# Net spin moments per atom across crystals that contain selenium, as calculated

FLEUR MaX-R8.1 calculations at the LDA (VWN) level supplied the net spin moments per atom of the 10 crystals that contain selenium collected here. Before these calculations, the crystal structures were relaxed with PBE+D3(BJ). One column stands apart: the mean atomic mass follows from the composition, not from the calculations. Whether every crystal here can actually be made is a question these calculations cannot answer, and some are known only on paper.

```
crystal,structure,net moment per atom (μB),mean atomic mass (u)
V2Se2S,P-3m1,0.77,58
PrBiSe2Cl2,P4mm,0.33,96
TaVSe4,P-6m2,0.12,91
Ti2VSnSe8,P-3m1,0.09,75
Pt3ReSe2S6,P2/m,0.06,93
Re2TeSe3,P3m1,0.00,123
VSe2,CdI2 type,0.00,70
TaReSe2S2,P3m1,0.00,98
VAlSe2S2,Pm,0.00,50
NbReSe3S,P3m1,0.00,91
```

No clear link between mean atomic mass and net spin moment per atom emerges from these rows.